Results for crystals of space group I4mm: mean nearest-neighbour distance and minimum optical phonon frequency

The table lists the mean nearest-neighbour distance and minimum optical phonon frequency of 7 crystals of space group I4mm, which I calculated with PET-OMAD-S in UPET 0.3.1.

\begin{tabular}{lrr}
\hline
crystal & mean nearest-neighbour distance (Å) & min. optical phonon at Γ (cm⁻¹) \\
\hline
BaPtSi3 & 2.627 & 112 \\
Sc3InBN5 & 1.928 & -598 \\
YScGaN3 & 2.132 & -176 \\
YScAlN3 & 2.062 & -202 \\
LaScGaN3 & 2.111 & -177 \\
YScInN3 & 2.257 & 112 \\
YScBN3 & 1.668 & -418 \\
\hline
\end{tabular}

- In general, where the mean nearest-neighbour distance is larger, the minimum optical phonon frequency tends to be higher too.
- An exception to this tendency: Sc3InBN5 has a mean nearest-neighbour distance of 1.928 Å, above the 1.668 Å of YScBN3, but its minimum optical phonon frequency (-598 cm⁻¹) is lower than that of YScBN3 (-418 cm⁻¹).
- The series YScBN3 -418 cm⁻¹, YScAlN3 -202 cm⁻¹, YScGaN3 -176 cm⁻¹, YScInN3 112 cm⁻¹ changes a single element down its group, and the minimum optical phonon frequency rises step by step.

A reminder on reading the table: I write imaginary phonon frequencies with a minus sign, and a structure with any of them is not stable in this form. Calculations of this kind leave open whether all of these crystals can be made. Some have only been proposed on paper.